Each row of the table is one of 13 crystals of space group Immm that contain nitrogen. The lattice parameter b, volume per atom and density of states near the Fermi level are given for each. The calculations used PBEsol and were run in VASP.

| crystal | b (Å) | volume per atom (Å³) | DOS within 0.2 eV of the Fermi level (states/eV per atom) |
|---|---|---|---|
| Cr3CN2 | 4.01 | 8.290 | 0.799 |
| Ti2CrN3 | 4.17 | 9.012 | 0.360 |
| Ti2MoN3 | 4.23 | 9.475 | 0.449 |
| Ti2WN3 | 4.23 | 9.511 | 0.440 |
| TiNb4N5 | 4.32 | 10.259 | 0.363 |
| Zr2Ti2CrN5 | 4.37 | 10.317 | 0.394 |
| Zr2Ti3N5 | 4.38 | 10.367 | 0.371 |
| ZrMo2N3 | 4.41 | 10.499 | 0.633 |
| Hf2TiN3 | 4.41 | 10.747 | 0.368 |
| Zr2HfNb2N5 | 4.48 | 11.167 | 0.391 |
| Zr2NbN3 | 4.49 | 11.349 | 0.357 |
| Zr2Hf3N5 | 4.51 | 11.518 | 0.288 |
| Zr3Hf2C2N3 | 4.56 | 11.991 | 0.250 |

A rough rule holds in this set. A larger volume per atom tends to come with a larger lattice parameter b. Treat it as a tendency only. In this set, Zr3Hf2C2N3 has the largest lattice parameter b: 4.56 Å. Cr3CN2 lies at the other end, with 4.01 Å. Now group the crystals. Take the 7 that contain zirconium. Their lattice parameter b averages 4.46 Å. For the rest, the average is 4.23 Å.